Calculations with PBE+D3(BJ) in SIESTA 5.4.2 provide the band gap, ionisation energy and electron affinity of the 16 films that contain aluminium gathered in the table below. Before these calculations were made, the structures had been relaxed with a different method, PBE.

| crystal | crystal structure | film | band gap (eV) | ionisation energy (eV) | electron affinity (eV) |
|---|---|---|---|---|---|
| GaAlSb2(010) | Pmc2_1 | 22.7 Å | 0.64 | 4.456 | 3.820 |
| Al4C3(11-20) | R-3m | 6.7 Å | 1.44 | 4.644 | 3.200 |
| AlGa2Sb2As(010) | Imm2 | 4.3 Å | 1.18 | 4.787 | 3.611 |
| AlGaCu2O4(11-20) | P-3m1 | 7.4 Å | 0.97 | 4.851 | 3.882 |
| AlIn4As3P2(11-20) | R3m | 6.4 Å | 0.66 | 5.038 | 4.381 |
| InAlN2(100) | Pna2_1 | 14.4 Å | 0.99 | 5.125 | 4.138 |
| AlGa2As2P(11-20) | P3m1 | 8.0 Å | 1.22 | 5.146 | 3.926 |
| Al2Ga3As4P(11-20) | R3m | 6.0 Å | 0.40 | 5.169 | 4.764 |
| Al2GaAsP2(010) | Imm2 | 5.9 Å | 0.34 | 5.173 | 4.838 |
| Ga3AlAs4(010) | Cm | 4.1 Å | 1.79 | 5.221 | 3.429 |
| Al3GaAs3P(11-20) | R3m | 8.0 Å | 1.22 | 5.231 | 4.014 |
| Al2Ga3As5(11-20) | R3m | 4.1 Å | 1.81 | 5.263 | 3.453 |
| AlGa2B2P5(11-20) | R3m | 3.6 Å | 1.36 | 5.336 | 3.975 |
| Al3Ga2As5(100) | I-4m2 | 4.1 Å | 1.88 | 5.403 | 3.521 |
| Al3BP4(010) | Cm | 7.4 Å | 1.62 | 5.460 | 3.841 |
| AlN(10-10) | wurtzite | 10.8 Å | 2.68 | 5.580 | 2.898 |

- The band gaps range from 0.34 eV for Al2GaAsP2(010) up to 2.68 eV for AlN(10-10).
- The electron affinity broadly moves against the band gap, so that crystals whose band gap is larger tend to have an electron affinity that is smaller.
- Compare Al3GaAs3P(11-20) and GaAlSb2(010). Although the band gap of Al3GaAs3P(11-20) is larger (1.22 eV against 0.64 eV), its electron affinity (4.014 eV) is larger than the 3.820 eV of GaAlSb2(010).